Calculated density and band gap of crystals of space group Pmmn that contain oxygen

The table lists the density and band gap of 8 crystals of space group Pmmn that contain oxygen, all calculated with PBE in the unnamed code.

```
crystal,density (g/cm³),band gap (eV)
SnBi2O5,8.40,2.3
TaNbO,8.56,0.0
ZrPb2O5,7.01,2.4
ZnO,5.02,0.9
Al2O5,2.78,2.9
TiO3,3.43,2.4
PbO,8.00,1.8
InCuO,7.19,0.0
```

- SnBi2O5 and TaNbO have nearly the same density (8.40 g/cm³ and 8.56 g/cm³) but clearly different band gaps: 2.3 eV and 0.0 eV.
- Crystals with a higher density mostly have a smaller band gap.
- Compare SnBi2O5 and ZnO. Although the density of SnBi2O5 is higher (8.40 g/cm³ against 5.02 g/cm³), its band gap (2.3 eV) is larger than the 0.9 eV of ZnO.